## Calculated bulk modulus and product of resistivity and mean free path for crystals that contain tungsten

Below, the bulk modulus and product of resistivity and mean free path of 9 crystals that contain tungsten are shown. These values were obtained from PBEsol calculations in the unnamed code.

```
crystal,bulk modulus (GPa),resistivity × mean free path (×10⁻¹⁶ Ω m²)
WMoSi4 (Cmmm),226,48.875
HfWN2 (P-6m2),320,43.674
ZrWC (P3m1),231,31.445
TaW2CN2 (Cm),393,12.430
CuRuW2 (I4/mmm),290,9.546
Ti2NiW (P4/mmm),184,8.843
TaW2Mo (P4mm),284,8.564
Nb2W3 (I4/mmm),261,7.964
NiW3 (Cu3Au type),295,6.318
```

A clear link between product of resistivity and mean free path and bulk modulus is not seen here. The product of resistivity and mean free path ranges from 6.318 ×10⁻¹⁶ Ω m² for NiW3 to 48.875 ×10⁻¹⁶ Ω m² for WMoSi4.